We ran SevenNet-0 calculations in SevenNet for 14 crystals that contain rhodium. The table shows the resulting formation energy, shear modulus, volume per atom and Poisson's ratio.

\begin{tabular}{lrrrrr}
\hline
crystal & structure & formation energy (eV/atom) & shear modulus (GPa) & volume per atom (Å³) & Poisson's ratio \\
\hline
NiCu2Rh2 & Immm & 0.05 & 55.28 & 12.753 & 0.373 \\
InCuAgRh & Pmmm & -0.09 & 29.87 & 16.225 & 0.390 \\
TiCo3Rh3W & P-4m2 & -0.31 & 48.51 & 13.214 & 0.392 \\
Co13Rh3 & Cmm2 & 0.00 & 59.87 & 11.393 & 0.371 \\
Ni2Pt2RhRu & C2 & 0.02 & 58.11 & 13.570 & 0.394 \\
NbRh6Mo & P-6m2 & -0.40 & 56.27 & 14.720 & 0.393 \\
TiRhAs & half-Heusler & -0.85 & 26.23 & 17.277 & 0.416 \\
Co4Rh3Ru5 & C2 & 0.13 & 44.41 & 13.103 & 0.406 \\
Co7Rh3Ru2 & P321 & 0.10 & 49.76 & 12.304 & 0.403 \\
Rh2W & Cmcm & -0.35 & 57.49 & 14.610 & 0.408 \\
Co3Rh & Cmc2\_1 & 0.03 & 57.12 & 11.652 & 0.348 \\
CrFeRh2 & I4/mmm & -0.08 & 40.79 & 13.206 & 0.397 \\
MnZnNiRh & Pmmm & -0.24 & 24.82 & 13.202 & 0.417 \\
NiPtRhRu & Pmmm & 0.04 & 74.51 & 13.680 & 0.366 \\
\hline
\end{tabular}

Where the volume per atom is larger, the formation energy is usually lower. Co4Rh3Ru5 is an exception. Its volume per atom is larger than that of Co13Rh3 (13.103 Å³ against 11.393 Å³), but its formation energy is higher (0.13 eV/atom against 0.00 eV/atom).

These results say nothing about whether all the crystals can be made. Some exist only in calculations.